The table below lists the lattice parameter b, maximum zone-centre phonon frequency without LO shift and Young's modulus of 14 crystals of space group P2/m, calculated with rVV10 in the unnamed code.

```
crystal     b (Å)  max. phonon at Γ, no LO shift (cm⁻¹)  Young's modulus (GPa)
TiPdS4     3.5250                                317.73                  56.38
MoSnS4     3.5185                                328.18                  64.07
ZrPdS4     3.6687                                320.56                  51.76
Bi4Te4SeS  4.3650                                167.49                  49.09
PtSnS4     3.6903                                316.00                  67.36
As4Te4SeS  4.0226                                208.56                  56.05
HfPdTe4    4.0934                                167.42                  35.62
TiPtSe4    3.7157                                239.24                  50.10
GePbI2Br2  4.3163                                150.46                  23.54
HfPdS4     3.6471                                327.41                  54.67
PtWTe4     3.8477                                175.07                  56.26
BiSbTe3    4.4386                                146.04                  49.42
HfPtS4     3.6516                                332.19                  57.49
ZrSnS4     3.7071                                310.04                  49.23
```

Of all entries, HfPtS4 has the highest maximum zone-centre phonon frequency without LO shift (332.19 cm⁻¹) and BiSbTe3 the lowest (146.04 cm⁻¹). In general, the higher the maximum zone-centre phonon frequency without LO shift, the smaller the lattice parameter b, although the trend is not strict. Compare HfPtS4 and TiPdS4: the maximum zone-centre phonon frequency without LO shift is 332.19 cm⁻¹ for HfPtS4 and 317.73 cm⁻¹ for TiPdS4, so HfPtS4 has the higher maximum zone-centre phonon frequency without LO shift. Its lattice parameter b, however, is larger: 3.6516 Å against 3.5250 Å. Whether every crystal in the list can be made is not decided by such calculations. Some of them are purely hypothetical.